Using PET-OMat-S in UPET 0.3.1, we calculated the formation energy and mean nearest-neighbour distance of 12 crystals that contain tellurium, and the results are listed below. Unlike the other columns, the mean atomic mass comes straight from the formula rather than from the calculations.

| crystal | structure | formation energy (eV/atom) | mean nearest-neighbour distance (Å) | mean atomic mass (u) |
|---|---|---|---|---|
| Pb4TeSe3 | C2/m | -0.5229 | 3.13 | 149.16 |
| IrTe2 | C2/m | -0.2821 | 2.66 | 149.14 |
| HgZnTe2 | P4/mmm | -0.0602 | 2.99 | 130.29 |
| Ga2Au2Te3Se | Fmm2 | -0.0493 | 2.54 | 124.39 |
| ScGeSbTe4 | Cmme | -0.3845 | 2.97 | 107.11 |
| PdTeSe | P3m1 | -0.3239 | 2.63 | 104.33 |
| YGa3Te4 | I422 | -0.4535 | 2.95 | 101.06 |
| Cr5Te8 | P-3m1 | -0.2097 | 2.73 | 98.52 |
| In2TeC | R3m | 0.4695 | 2.39 | 92.31 |
| MnFeTe2 | P-3m1 | -0.0262 | 2.65 | 91.50 |
| Cd5TeSeS3 | R3m | -0.5774 | 2.62 | 86.48 |
| Be6TeSe5 | Cm | -0.7202 | 2.25 | 48.04 |

- Of all entries, Pb4TeSe3 has the largest mean nearest-neighbour distance at 3.13 Å, and Be6TeSe5 has the smallest mean nearest-neighbour distance at 2.25 Å.
- In most cases, the crystals with a larger mean nearest-neighbour distance also show a higher mean atomic mass.
- Exceptions exist. Take Cr5Te8: its mean nearest-neighbour distance, 2.73 Å, is larger than that of Ga2Au2Te3Se, 2.54 Å. Yet its mean atomic mass, 98.52 u, is lower than that of Ga2Au2Te3Se, 124.39 u.